This table holds minimum direct gap and layer spacing of 7 sheets that contain zinc, all worked out by calculation in the unnamed plane-wave code with PBE+D3(BJ).

```
crystal                         form  minimum direct gap (eV)  layer spacing (Å)
ZnH2O2                      4 layers                      2.4               4.55
MgZnH4O4                    3 layers                      2.6               4.59
ZnSn3O4                     3 layers                      1.7               4.63
ZnSn2O3                     2 layers                      1.6               4.73
ZnCd3Se4                    2 layers                      1.4               4.87
ZnSnSe2   parallel, Se over a hollow                      0.8               7.87
ZnGa2S4                     2 layers                      1.2              12.11
```

- ZnGa2S4 has the largest layer spacing in the table, at 12.11 Å, and ZnH2O2 the smallest, at 4.55 Å.
- Broadly, as the minimum direct gap rises here, the layer spacing falls.
- One exception: MgZnH4O4 has a larger minimum direct gap than ZnH2O2, 2.6 eV against 2.4 eV, but a larger layer spacing, 4.59 Å against 4.55 Å.
- The 4 crystals that contain oxygen have a mean layer spacing of 4.62 Å. The others average 8.28 Å.